Using Quantum ESPRESSO at the PBEsol level, we have calculated the surface energy and density of states near the Fermi level of 8 films with (111) faces. The results are collected in the table below.

```
crystal     crystal structure    film  surface energy (J/m²)  DOS within 0.2 eV of the Fermi level (states/eV per atom)
Li3As(111)         Cu3Au type   9.1 Å                  0.530                                                      0.401
Ge(111)                 Pm-3m   7.7 Å                  0.806                                                      0.495
Al3Ag(111)         Cu3Au type   4.7 Å                  0.832                                                      0.653
PtSn2(111)           fluorite   3.7 Å                  0.746                                                      0.715
Nb(111)                   bcc   4.8 Å                  2.656                                                      0.911
Ir(111)                   fcc  19.9 Å                  2.787                                                      1.053
Fe(111)                   bcc  11.3 Å                  3.202                                                      1.148
Ti3Au(111)         Cu3Au type  11.6 Å                  2.019                                                      1.575
```

The highest density of states near the Fermi level in the table belongs to Ti3Au(111) (1.575 states/eV per atom), and the lowest to Li3As(111) (0.401 states/eV per atom). In broad terms, the surface energy tends to be higher where the density of states near the Fermi level is higher. Ti3Au(111) and Ir(111) run counter to this tendency. The density of states near the Fermi level of Ti3Au(111) (1.575 states/eV per atom) exceeds that of Ir(111) (1.053 states/eV per atom), whereas the surface energy of Ti3Au(111) (2.019 J/m²) is lower than that of Ir(111) (2.787 J/m²).